## Computed maximum zone-centre phonon frequency without LO shift, minimum optical phonon frequency and mean nearest-neighbour distance across crystals that contain platinum

Calculations with PET-OMat-S, carried out in UPET, give the maximum zone-centre phonon frequency without LO shift, minimum optical phonon frequency and mean nearest-neighbour distance of the 11 crystals that contain platinum listed below.

\begin{tabular}{lrrr}
\hline
crystal & max. phonon at Γ, no LO shift (cm⁻¹) & min. optical phonon at Γ (cm⁻¹) & mean nearest-neighbour distance (Å) \\
\hline
Al3Pt3BC (Amm2) & 593.96 & 14 & 2.161 \\
Zn3Pt2 (P6\_3/mmc) & 184.13 & 42 & 2.583 \\
AlCuPt2 (P3m1) & 361.22 & 49 & 2.579 \\
MnFePt6 (Fm-3m) & 204.89 & 60 & 2.770 \\
AlNiPtAs (Pmn2\_1) & 310.55 & 63 & 2.461 \\
TaNi2PtSi4 (Pm) & 411.81 & 82 & 2.351 \\
Fe4Ni2Pt (R-3m) & 286.43 & 89 & 2.391 \\
Pt3W (I4/mmm) & 168.53 & 99 & 2.769 \\
GaFe6Pt (P4/mmm) & 274.24 & 106 & 2.571 \\
Co2Ni5Pt (P4/mmm) & 263.51 & 118 & 2.493 \\
CoNi2PtB4 (Pm) & 705.94 & 129 & 1.976 \\
\hline
\end{tabular}

On the whole, a larger mean nearest-neighbour distance goes with a lower maximum zone-centre phonon frequency without LO shift in this table. Against this trend, AlCuPt2 has a larger mean nearest-neighbour distance than Fe4Ni2Pt (2.579 Å and 2.391 Å), but a maximum zone-centre phonon frequency without LO shift that is higher, 361.22 cm⁻¹ as opposed to 286.43 cm⁻¹.